The table lists the volume per atom, minimum direct gap and effective hole mass of 12 crystals that contain oxygen, calculated with MS2 in VASP.

| crystal | structure | volume per atom (Å³) | minimum direct gap (eV) | hole mass (mₑ) |
|---|---|---|---|---|
| Cs2O | R-3m | 35.0 | 1.633 | 2.61 |
| Li2MoGeO6 | R-3 | 9.5 | 2.743 | 1.93 |
| Ta2MoO8 | Cmm2 | 13.8 | 1.766 | 2.38 |
| Cu2O | Pn-3m | 12.8 | 0.689 | 0.35 |
| SrBi2O6 | P-31m | 16.2 | 1.772 | 4.11 |
| Ga2O3 | R-3c | 9.6 | 3.284 | 1.36 |
| K3NaTe2O6 | P-3 | 18.5 | 4.017 | 2.14 |
| LuYO3 | P3m1 | 12.8 | 4.698 | 0.84 |
| K3NaW2O6 | P-3 | 20.5 | 2.250 | 3.12 |
| TaAlPb2O6 | P4/mmm | 12.2 | 1.498 | 0.45 |
| LaYO3 | R-3c | 15.3 | 4.728 | 0.98 |
| Ba2TiSnO6 | P4/mmm | 13.4 | 2.438 | 1.44 |

Cs2O and Li2MoGeO6 mark the two ends of the volume per atom range, at 35.0 Å³ and 9.5 Å³ respectively. A larger volume per atom is, for most entries, accompanied by a larger effective hole mass. This does not apply to every pair. Cu2O has a larger volume per atom than Li2MoGeO6 (12.8 Å³ and 9.5 Å³) and nevertheless a smaller effective hole mass (0.35 mₑ and 1.93 mₑ).